Here are 12 films that contain ruthenium with their work function and surface energy. The values come from PBE calculations run in Quantum ESPRESSO.

```
crystal        crystal structure    film  work function (eV)  surface energy (J/m²)
TiRuO4(100)                 Cmmm   6.5 Å               5.750                    0.7
RuWO4(100)                  Cmmm  10.2 Å               5.602                    1.5
RhRu3(010)                  Pmmn   4.3 Å               5.066                    2.5
NiRuSi4(101)              P4/mmm   6.4 Å               5.018                    1.1
TiTaRu2(100)                Pmma   6.7 Å               4.559                    2.3
Ru2SiGe(100)                P2_1   4.8 Å               4.534                    1.7
TiNbRu2(110)             Heusler   8.8 Å               4.447                    2.1
CuRu3(11-20)               P-6m2   6.8 Å               4.439                    2.8
Al2Ru(110)                I4/mmm  17.8 Å               4.384                    1.7
RuMo(11-20)                 R-3m   8.3 Å               4.200                    2.5
ZrRuN2(11-20)               R-3m   5.0 Å               4.038                    2.8
Ta4NiRu(100)                I422  12.5 Å               4.023                    2.7
```

The largest work function here belongs to TiRuO4(100), at 5.750 eV. The smallest work function belongs to Ta4NiRu(100), at 4.023 eV. The work function and the surface energy tend to move in opposite directions here. Where the work function is larger, the surface energy is usually lower. It doesn't hold for RhRu3(010) and Al2Ru(110). With 5.066 eV against 4.384 eV, RhRu3(010) has the larger work function of the two, yet its surface energy (2.5 J/m²) is higher than that of Al2Ru(110) (1.7 J/m²). A similar work function doesn't mean a similar surface energy here. CuRu3(11-20) and Al2Ru(110) have 4.439 eV and 4.384 eV, but 2.8 J/m² and 1.7 J/m².